## Calculated maximum shift of a host atom and maximum atomic spin moment for thorium vacancies

The following values of maximum shift of a host atom and maximum atomic spin moment were obtained by calculation for 6 thorium vacancies. All calculations used PBEsol as implemented in the unnamed code.

```
crystal	crystal structure	defect	max. shift of a host atom (Å)	max. spin moment of an atom (μB)
Th2Co17	R-3m	Th vacancy, cell of 37 atoms	0.1	1.8
ThO2	Pnma	Th vacancy, cell of 23 atoms	0.4	0.7
ThFe2SiC	Cmcm	Th vacancy, cell of 29 atoms	0.2	0.5
Th2Ni17	P6_3/mmc	Th vacancy (18-fold site), cell of 37 atoms	0.0	0.5
ThSiO4	I4_1/amd	Th vacancy, cell of 35 atoms	0.1	0.4
Th2CeO6	Immm	Th vacancy, cell of 35 atoms	0.2	0.4
```

The values of the maximum shift of a host atom and of the maximum atomic spin moment appear unrelated in this table.